### Table of volume per atom and density for crystals of space group Pmm2 that contain ruthenium

Values of volume per atom and density for 19 crystals of space group Pmm2 that contain ruthenium follow. They were calculated with PBE in VASP 6.6.1. The mean atomic mass column comes from the formula alone.

| crystal | mean atomic mass (u) | volume per atom (Å³) | density (g/cm³) |
|---|---|---|---|
| ZrRuPBr | 75.79 | 23.3 | 5.4 |
| Co2PtRuSi8 | 53.22 | 14.2 | 6.2 |
| Pd2PtRuSi8 | 61.14 | 15.9 | 6.4 |
| TaRuP2 | 85.99 | 14.7 | 9.7 |
| Nb3Co3Ru5Mo | 88.07 | 14.1 | 10.4 |
| Co5Ru3 | 74.73 | 11.9 | 10.4 |
| Nb3Co2NiRu6 | 88.47 | 13.9 | 10.6 |
| Ru5Mo3 | 99.15 | 14.5 | 11.3 |
| NiRu11 | 97.54 | 13.6 | 11.9 |
| Ru11Mo | 100.64 | 13.9 | 12.0 |
| RhRu11 | 101.22 | 13.8 | 12.2 |
| RhRu5 | 101.38 | 13.8 | 12.2 |
| RuWCN | 77.73 | 10.2 | 12.6 |
| Ag2AuRu | 128.44 | 16.7 | 12.7 |
| Ta3Co5Rh2Ru2 | 103.79 | 13.3 | 13.0 |
| PtRu11 | 108.90 | 13.9 | 13.0 |
| NiPdPtRu3 | 110.57 | 13.9 | 13.2 |
| TaNbPtRu5 | 121.79 | 14.9 | 13.6 |
| PtRuW2 | 165.96 | 15.2 | 18.1 |

On the whole, the mean atomic mass is higher where the density is higher. The trend does not hold for RuWCN and Ru5Mo3. RuWCN has the higher density, 12.6 g/cm³ against 11.3 g/cm³, but its mean atomic mass is lower, 77.73 u against 99.15 u. Although its atoms are heavier, Ru5Mo3 is the less dense of the two. Its volume per atom, 14.5 Å³ against 10.2 Å³ for RuWCN, accounts for this. Although RuWCN and Ag2AuRu have almost equal density (12.6 g/cm³, 12.7 g/cm³), the mean atomic mass is 77.73 u for RuWCN and 128.44 u for Ag2AuRu. At 18.1 g/cm³, the density of PtRuW2 is the highest density in the table. At 5.4 g/cm³, that of ZrRuPBr is the lowest density.